Computed values of Poisson's ratio, elastic constant C33 and volume per atom for crystals that contain scandium

This table holds calculated Poisson's ratio, elastic constant C33 and volume per atom for 10 crystals that contain scandium. I ran the calculations in UPET 0.3.1 at the PET-OMat-S level.

```
crystal     structure  Poisson's ratio  C33 (GPa)  volume per atom (Å³)
YSc2N3          P-3m1           0.1981        374                12.580
Sc5Al2N7         R-3m           0.2088        455                10.650
Sc4InN5        I4/mmm           0.2157        313                11.848
ScInB2O6          R-3           0.2934        182                10.588
Sc2GaN3         P-3m1           0.3024        385                10.957
Sc2AlIn3N6       P31m           0.3162        205                14.544
Sc2V2CoCu      P4/mmm           0.3268        151                15.593
ScAlAs2           R3m           0.3788        110                26.135
Sc3HfRu8          R3m           0.3848        303                16.379
ScAlP2            R3m           0.3857        130                23.455
```

Crystals with a higher Poisson's ratio mostly have a lower elastic constant C33. One deviation concerns Sc2GaN3 and Sc4InN5: with 0.3024 against 0.2157, Sc2GaN3 has the higher Poisson's ratio, yet its elastic constant C33, 385 GPa, is higher than the 313 GPa of Sc4InN5.